## A table of density and volume per atom for crystals of space group I4/mmm

This table summarizes density and volume per atom of 8 crystals of space group I4/mmm, as computed at the PBEsol level with VASP. Unlike the other columns, the mean atomic mass comes from the formula alone.

| crystal | density (g/cm³) | mean atomic mass (u) | volume per atom (Å³) |
|---|---|---|---|
| Cd3Se | 7.5 | 104.05 | 23.18 |
| Al2Cu | 4.1 | 39.17 | 15.70 |
| BaC2 | 4.0 | 53.78 | 22.53 |
| PbC2 | 7.0 | 77.07 | 18.21 |
| CaFe2P2 | 5.1 | 42.74 | 13.93 |
| SrC2 | 3.3 | 37.21 | 18.50 |
| PbTe | 8.3 | 167.40 | 33.60 |
| CaC2 | 2.3 | 21.37 | 15.47 |

Across the set, density spans 2.3 g/cm³ (CaC2) to 8.3 g/cm³ (PbTe). The data show a tendency for mean atomic mass to be higher where density is higher. An exception is Al2Cu, whose density of 4.1 g/cm³ exceeds that of BaC2 (4.0 g/cm³), yet whose mean atomic mass (39.17 u) is lower than that of BaC2 (53.78 u). Because density is mean atomic mass over volume per atom, the larger volume per atom of BaC2 (22.53 Å³, against 15.70 Å³ for Al2Cu) makes it less dense than Al2Cu, even though its atoms are heavier. Among the 4 crystals that contain carbon, the mean density is 4.2 g/cm³. For all others it is 6.2 g/cm³. Replacing one element by its heavier group neighbour raises density each time: CaC2 2.3 g/cm³, SrC2 3.3 g/cm³, BaC2 4.0 g/cm³.